Calculations with PET-OMAD-S+D3(BJ), carried out in UPET 0.3.1, give the longitudinal speed of sound, shear modulus, mean nearest-neighbour distance and density of the 7 crystals that contain gallium listed below.

```
crystal        structure  longitudinal speed of sound (km/s)  shear modulus (GPa)  mean nearest-neighbour distance (Å)  density (g/cm³)
ScAl2GaN4            R3m                                 9.5               167.27                               2.0681              5.1
Al3Ga2InAs3P3         Cm                                 5.5                36.37                               2.3782              4.2
Sc2AlGaInN5           Cm                                 7.9               125.14                               2.0889              5.9
Al2GaIn2As5          R3m                                 4.6                29.89                               2.4764              5.0
Ga2SbAs            P-4m2                                 4.4                33.96                               2.4923              5.7
GaWBiO6             P312                                 5.2                61.23                               1.9767              8.3
Al2Ga4PN5             C2                                 7.5                83.70                               1.9577              4.9
```

With 9.5 km/s, ScAl2GaN4 shows the highest longitudinal speed of sound of the set, whereas Ga2SbAs, at 4.4 km/s, shows the lowest longitudinal speed of sound. On the whole, a higher shear modulus goes with a higher longitudinal speed of sound in this table. For Ga2SbAs and Al2GaIn2As5 the tendency does not hold. With 33.96 GPa, the shear modulus of Ga2SbAs is higher than the 29.89 GPa of Al2GaIn2As5, yet its longitudinal speed of sound, 4.4 km/s, is lower than 4.6 km/s.